### Crystals that contain rhodium and their formation energy, mean nearest-neighbour distance and net spin moment per atom

Below you'll find 17 crystals that contain rhodium with their formation energy, mean nearest-neighbour distance and net spin moment per atom. These are calculated values. The method was PBE, run in VASP 6.6.1.

```
crystal	structure	formation energy (eV/atom)	mean nearest-neighbour distance (Å)	net moment per atom (μB)
Al3CoPtRh	P4mm	-0.856	2.56	0.129
Al8Co4Ni2PtRh	I4/mmm	-0.714	2.50	0.150
Ni2Rh3	C2/m	0.037	2.59	0.252
TiAl2Rh	I4/mmm	-0.583	2.68	0.323
Na4RhO4	I4/m	-1.231	2.09	0.333
CuRh	Pmma	0.116	2.60	0.365
FeRhBiAs	P3m1	0.028	2.55	0.498
NiPt2Rh	P3m1	0.039	2.62	0.520
NiRh3	Cu3Au type	0.044	2.67	0.527
CuRh2	I4/mcm	0.283	2.45	0.587
Sc4Fe3CoRh4	P2/m	-0.539	2.60	0.651
MnRh2Ge	Heusler	-0.429	2.63	1.185
Fe2CoNiPt3Rh	Pm	-0.155	2.62	1.244
Fe2CoNiPt3Rh	Pmm2	-0.157	2.62	1.274
Fe2CoRhN	P4/mmm	0.022	2.05	1.399
Fe2CoRh	Cmcm	-0.027	2.50	2.143
Fe3Co2Rh	Pmma	-0.036	2.49	2.193
```

Fe3Co2Rh has the largest net spin moment per atom in the table, at 2.193 μB. Al3CoPtRh has the smallest, at 0.129 μB. Knowing the net spin moment per atom of a crystal here tells you little about its formation energy.